**Crystals of space group R-3c: band gap on the k-point mesh and maximum atomic spin moment**

This page collects calculated band gap on the k-point mesh and maximum atomic spin moment for 11 crystals of space group R-3c. The calculations used r2SCAN in VASP 6.6.1. The crystal structures were relaxed beforehand with PBE+U. A gap below 0.1 eV counts as zero. Note on the mass column: these values come from the formulas, not from the calculations.

```
crystal	gap on the k-point mesh (eV)	max. spin moment of an atom (μB)	mean atomic mass (u)
NiCu3O3	0.00	1.51	42
Ba3FeRuO6	0.00	3.83	60
Cd3FeCoO6	0.48	4.06	50
Sr3FeRhO6	1.14	4.02	47
Ca3Mn2O6	1.48	4.40	30
Sr3Mn2O6	1.51	4.42	43
Ba3Mn2O6	1.52	4.43	56
Ca3CrGaO6	2.16	2.87	31
Ba3ScCoO6	2.26	0.00	56
CdFe2B2O7	2.32	3.99	30
Sr3CrAlO6	3.41	2.82	40
```

We see no clear pattern between band gap on the k-point mesh and maximum atomic spin moment in this set. 3 crystals in the table contain manganese. Their mean maximum atomic spin moment is 4.42 μB, compared with 2.89 μB for the remaining ones. Some of these crystals exist only on paper. Calculations of this kind do not tell us which ones can be made.